The table lists 13 films with (010) faces with their band gap, electron affinity and ionisation energy, calculated with HSE06@PBE in GPAW 26.7.0. All structures were taken after a relaxation with r2SCAN.

| crystal | crystal structure | film | band gap (eV) | electron affinity (eV) | ionisation energy (eV) |
|---|---|---|---|---|---|
| Ga3As2P(010) | Imm2 | 5.9 Å | 1.0 | 4.6 | 5.59 |
| HgP4(010) | P2_1/c | 7.8 Å | 1.0 | 4.2 | 5.24 |
| Al2InSb3(010) | Imm2 | 20.2 Å | 1.2 | 3.8 | 4.99 |
| GaIn2P3(010) | Imm2 | 6.1 Å | 1.3 | 4.2 | 5.45 |
| In3AsP2(010) | Imm2 | 12.6 Å | 1.3 | 4.1 | 5.40 |
| InAlN2(010) | Pna2_1 | 10.0 Å | 2.4 | 4.0 | 6.34 |
| HfSiO4(010) | Cmmm | 13.1 Å | 3.6 | 4.9 | 8.48 |
| ZrGeO4(010) | Cmmm | 6.7 Å | 3.7 | 5.1 | 8.78 |
| SiO2(010) | Cc | 13.1 Å | 3.7 | 4.0 | 7.71 |
| ZrSiGe2O8(010) | Cmmm | 9.6 Å | 3.8 | 4.4 | 8.22 |
| AlB2N3(010) | Cc | 4.0 Å | 3.9 | 2.8 | 6.76 |
| LaTaO4(010) | P2/c | 11.3 Å | 6.0 | 1.9 | 7.89 |
| KClO3(010) | P2_1/m | 14.0 Å | 6.8 | 0.9 | 7.78 |

Crystals with a higher ionisation energy mostly have a larger band gap as well. HfSiO4(010) and AlB2N3(010) go against this tendency: HfSiO4(010) has the higher ionisation energy (8.48 eV against 6.76 eV), yet its band gap, 3.6 eV, is smaller than that of AlB2N3(010), 3.9 eV. SiO2(010) and KClO3(010) have nearly the same ionisation energy, 7.71 eV and 7.78 eV, but clearly different band gaps, 3.7 eV and 6.8 eV. The 6 crystals that contain oxygen have a mean band gap of 4.6 eV, the others one of 1.7 eV.